Using UPET with PET-MAD-S 1.6, the maximum zone-centre phonon frequency without LO shift and volume per atom were calculated for 10 crystals that contain sulfur. The table below shows what came out. The mean atomic mass in the table comes from the formula of each crystal, not from the calculations.

```
crystal      structure  mean atomic mass (u)  max. phonon at Γ, no LO shift (cm⁻¹)  volume per atom (Å³)
Be3Hg2SeS4         R3m                 63.54                                   626                 19.00
MgZn4S5          I-4m2                 44.61                                   404                 20.16
NaY2CuS4          Cmcm                 49.07                                   334                 21.69
Ge7Se5S2          Immm                 69.10                                   229                 21.72
Mg2Zn3Se2S3        R3m                 49.89                                   393                 22.10
SrHfS3            P3m1                 72.46                                   354                 23.49
BaHfS3            P3m1                 82.40                                   366                 25.24
Hg8Te4Se3S        C2/m                149.01                                   163                 25.80
HgPbS2             R3m                117.98                                   273                 30.48
ScBi2S4I        P4/mmm                 89.76                                   280                 33.27
```

In this table, a higher maximum zone-centre phonon frequency without LO shift mostly comes with a lower mean atomic mass. We should read this as a tendency, since not every pair of crystals follows it. One exception is given by Be3Hg2SeS4 and NaY2CuS4, with values of maximum zone-centre phonon frequency without LO shift of 626 cm⁻¹ and 334 cm⁻¹ and values of mean atomic mass of 63.54 u and 49.07 u. Here the crystal with the higher maximum zone-centre phonon frequency without LO shift, Be3Hg2SeS4, has the higher mean atomic mass. A second exception appears when we compare BaHfS3 with Ge7Se5S2. The maximum zone-centre phonon frequency without LO shift of BaHfS3 is 366 cm⁻¹, against 229 cm⁻¹ for Ge7Se5S2, yet its mean atomic mass of 82.40 u is higher than the 69.10 u of Ge7Se5S2. The crystal with the highest maximum zone-centre phonon frequency without LO shift is Be3Hg2SeS4 (626 cm⁻¹), and the one with the lowest maximum zone-centre phonon frequency without LO shift is Hg8Te4Se3S (163 cm⁻¹).